Calculated birefringence, band gap and lattice parameter a of crystals of space group P4/mbm

Calculated birefringence, band gap and lattice parameter a for 9 crystals of space group P4/mbm. Method: PBE. Code: VASP.

| crystal | birefringence, extraordinary less ordinary index | band gap (eV) | a (Å) |
|---|---|---|---|
| RbAlF4 | -0.01 | 6.9 | 5.22 |
| RbScF4 | 0.01 | 6.1 | 5.61 |
| RbBF4 | -0.06 | 6.0 | 5.41 |
| KSrBr3 | 0.01 | 4.0 | 8.16 |
| K3TiF7 | 0.02 | 3.2 | 8.04 |
| Sr2ZrSnO6 | 0.03 | 2.7 | 5.80 |
| Sr2HfSnO6 | 0.04 | 2.7 | 5.78 |
| LiTaO3 | 0.00 | 2.4 | 5.43 |
| NaTaO3 | 0.00 | 2.3 | 5.55 |

Sr2HfSnO6 has the highest birefringence in the table, 0.04. RbBF4 has the lowest, -0.06. Sorting by lattice parameter a roughly sorts by birefringence too. A larger lattice parameter a mostly goes with a higher birefringence. KSrBr3 and Sr2HfSnO6 go against this. Lattice parameter a: 8.16 Å for KSrBr3, 5.78 Å for Sr2HfSnO6. Birefringence: 0.01 for KSrBr3, 0.04 for Sr2HfSnO6. So KSrBr3 has the larger lattice parameter a but the lower birefringence. Similar lattice parameter a, different birefringence: RbBF4 (5.41 Å, -0.06) and LiTaO3 (5.43 Å, 0.00). Of these crystals, 3 contain rubidium. Their birefringences average -0.02, against 0.02 for the others.